The data set covers 11 point defects in crystals that contain aluminium. For each of them it gives the distance to the site's neighbours and substitution energy, calculated with MACE-MPA-0 using MACE 0.3.16.

```
crystal    crystal structure                      defect  mean distance to neighbours (Å)  substitution energy (eV)
ScAlN2                  R-3m   C-doped, cell of 28 atoms                           2.1609                       3.3
YSc2AlN4                P2/m  Sr-doped, cell of 32 atoms                           2.4300                       3.4
NbAl3                 I4/mmm  Ge-doped, cell of 36 atoms                           2.8158                       0.4
AlInS3                   R3c  Cd-doped, cell of 30 atoms                           2.6905                       0.6
AlN                rock salt  Ga-doped, cell of 54 atoms                           2.0601                       3.0
AlIr               CsCl type  Ga-doped, cell of 32 atoms                           2.6188                       1.1
InAlN2                    Cm  Zn-doped, cell of 36 atoms                           2.0842                       3.2
AlCuSi2N4                I-4  Pb-doped, cell of 32 atoms                           2.2239                       5.3
AlAgTe2                 P3m1  Pb-doped, cell of 36 atoms                           3.0852                       0.4
TiAl4Cu               P4/nmm   V-doped, cell of 24 atoms                           2.7425                       0.5
TaNb3Al12               P2/m  Ni-doped, cell of 32 atoms                           2.7715                       0.9
```

The largest distance to the site's neighbours in the table belongs to Pb-doped AlAgTe2, at 3.0852 Å, and the smallest to Ga-doped AlN, at 2.0601 Å. Sorting by distance to the site's neighbours brings out a trend: the substitution energy is mostly lower where the distance to the site's neighbours is larger, even if not in every case. Not every pair follows this. Sr-doped YSc2AlN4 has a larger distance to the site's neighbours than Ga-doped AlN, 2.4300 Å against 2.0601 Å, yet its substitution energy is higher: 3.4 eV against 3.0 eV. A mean distance to the site's neighbours of 2.1918 Å is found for the 5 crystals that contain nitrogen, and one of 2.7874 Å for all others.

For the defects, which are all neutral, energies are given relative to the pure elements as the source and sink of atoms.